### Surface energy and mean nearest-neighbour distance of films that contain niobium

This report covers 9 films that contain niobium. Their surface energy and mean nearest-neighbour distance were obtained from LDA calculations carried out with GPAW 26.7.0.

```
crystal         crystal structure   film  surface energy (J/m²)  mean nearest-neighbour distance (Å)
TaNbC2(11-20)                R-3m  7.8 Å                  3.791                                2.123
NaNbSeS(11-20)              P-6m2  3.4 Å                  1.124                                2.539
NbMoAs2(100)                 Imm2  8.3 Å                  2.326                                2.510
NbAs2(100)                   C2/m  8.1 Å                  1.732                                2.597
NbP(110)                   I4_1md  8.2 Å                  2.637                                2.445
NbSi2(001)                 I4/mmm  4.1 Å                  2.160                                2.470
TaNbN2(010)                  Imm2  4.3 Å                  3.965                                2.051
Ta2NbC3(10-10)              P-3m1  8.1 Å                  3.856                                2.061
Nb2GaC(10-10)            P6_3/mmc  8.0 Å                  3.143                                2.258
```

In the surface energy column the two ends are TaNbN2(010) and NaNbSeS(11-20): TaNbN2(010) has the highest surface energy with 3.965 J/m², and NaNbSeS(11-20) the lowest surface energy with 1.124 J/m². A lower surface energy is usually found in the crystals with a larger mean nearest-neighbour distance, although not in every case.

The tendency does not hold for NbMoAs2(100) and NbSi2(001). The mean nearest-neighbour distance of NbMoAs2(100) is larger, 2.510 Å compared with 2.470 Å, but its surface energy, 2.326 J/m², is higher than that of NbSi2(001), 2.160 J/m². Of the crystals in the table, 3 contain tantalum. Their mean surface energy is 3.871 J/m², while the others have a mean of 2.187 J/m².